# Energy above the bulk and mean nearest-neighbour distance of sheets that contain antimony: calculated values

In the table, calculated values of the energy above the bulk and mean nearest-neighbour distance are given for 14 sheets that contain antimony. The calculations were performed with UPET at the PET-OMat-S+D3(BJ) level.

| crystal | form | energy above the bulk (J/m²) | mean nearest-neighbour distance (Å) |
|---|---|---|---|
| BiSb7Te12 | single layer | 0.39 | 3.020 |
| BiSb5Te6Se3 | 2 layers | 0.40 | 2.980 |
| Sb2As2Te5Se | 2 layers | 0.43 | 2.842 |
| MnBiSbTe4 | single layer | 0.41 | 2.949 |
| BiSbTe3 | 2 layers | 0.40 | 3.053 |
| Sb2Te3 | 3 layers | 0.38 | 3.027 |
| BiSb3Te4Se2 | 2 layers | 0.40 | 2.979 |
| BiSb5Te9 | single layer | 0.39 | 3.022 |
| Sb2S2IBr | 2 layers | 0.47 | 2.670 |
| BiSbSe3 | 3 layers | 0.38 | 2.861 |
| Sb4Te5Se | 2 layers | 0.40 | 2.998 |
| Sc2BiSbTe2Se4 | single layer | 0.53 | 2.802 |
| GeSnSb4Te8 | single layer | 0.48 | 2.967 |
| BiSb3Te6 | single layer | 0.38 | 3.021 |

A tendency is observed for the energy above the bulk to be lower where the mean nearest-neighbour distance is larger. A departure from this tendency is seen for BiSbTe3 and BiSbSe3. Although the mean nearest-neighbour distance of BiSbTe3 (3.053 Å) is larger than that of BiSbSe3 (2.861 Å), its energy above the bulk is higher, at 0.40 J/m² against 0.38 J/m². Of all entries, BiSbTe3 has the largest mean nearest-neighbour distance and Sb2S2IBr the smallest, with 3.053 Å and 2.670 Å respectively.